For each of 14 point defects in crystals that contain gallium, the table gives the defect formation energy and density of states near the Fermi level as calculated with r2SCAN in the unnamed plane-wave code.

| crystal | crystal structure | defect | defect formation energy (eV) | DOS within 0.4 eV of the Fermi level (states/eV per atom) |
|---|---|---|---|---|
| Ga5PN4 | R3m | Ga vacancy (site 2 of 5), cell of 29 atoms | 6.205 | 0.264 |
| Lu2AlGaB8 | Amm2 | Ga-on-B antisite (site 2 of 5), cell of 24 atoms | 3.947 | 0.131 |
| Al5GaAs3N3 | P3m1 | N vacancy (site 2 of 3), cell of 47 atoms | 3.559 | 0.129 |
| ZrAl2Ga | I4/mmm | Al-on-Zr antisite, cell of 36 atoms | 3.147 | 0.296 |
| GaPt5P | P4/mmm | Pt interstitial, cell of 29 atoms | 3.043 | 0.316 |
| ZrTi2Ga4 | I4/mmm | Ga vacancy, cell of 27 atoms | 2.575 | 0.681 |
| AlGaAsN | P3m1 | N vacancy, cell of 35 atoms | 1.806 | 0.188 |
| Ga2In2Sb3As | R3m | As-on-In antisite (site 2 of 2), cell of 32 atoms | 1.445 | 0.104 |
| AlGaBi2 | P3m1 | Bi-on-Ga antisite, cell of 36 atoms | 1.142 | 0.101 |
| GaInTe2 | P4/mmm | Ga-on-Te antisite (next to 4 Ga and 2 In), cell of 32 atoms | 1.074 | 0.351 |
| Ga5Fe3Co8 | R-3m | Ga-on-Fe antisite (site 1 of 2), cell of 48 atoms | 0.622 | 0.522 |
| AlGa | Pm | Ga vacancy (next to 9 Al and 3 Ga), cell of 31 atoms | 0.256 | 0.344 |
| La2Al2GaAs | Imm2 | As-on-Ga antisite, cell of 30 atoms | −0.216 | 0.351 |
| Ga4In2Sb3P3 | Pmm2 | O interstitial, cell of 25 atoms | −1.802 | 0.027 |

Of the crystals listed, the Ga vacancy in ZrTi2Ga4 has the highest density of states near the Fermi level (0.681 states/eV per atom) and the O interstitial in Ga4In2Sb3P3 the lowest (0.027 states/eV per atom). Sorting by density of states near the Fermi level does not bring the values of defect formation energy into any recognizable order.